We begin with a table of 9 crystals that contain ruthenium. It shows the elastic constant C44 and Debye temperature of each crystal, calculated in MACE with MACE-MPA-0.

| crystal | C44 (GPa) | elastic Debye temperature (K) |
|---|---|---|
| HfRuSi (half-Heusler) | 41 | 284.9 |
| Ta3NbRu4 (I4/mmm) | 45 | 297.4 |
| ZrRu2W (P4/mmm) | 42 | 310.3 |
| ScRu2BiO6 (R3) | 51 | 326.9 |
| Sr2RuPbO6 (P4/mmm) | 51 | 407.8 |
| NiRu2 (P-3m1) | 101 | 488.3 |
| CoRu2Mo (P4/mmm) | 170 | 490.4 |
| Al3CuRu (I4mm) | 89 | 491.0 |
| IrRu (P4/mmm) | 294 | 519.4 |

The Debye temperature ranges from 284.9 K for HfRuSi to 519.4 K for IrRu. When we compare elastic constant C44 and Debye temperature, we find that the two tend to rise together: a higher elastic constant C44 mostly goes with a higher Debye temperature. The tendency does not hold for every pair. Compare Ta3NbRu4 and ZrRu2W: Ta3NbRu4 has the higher elastic constant C44 (45 GPa against 42 GPa), while its Debye temperature is lower (297.4 K against 310.3 K).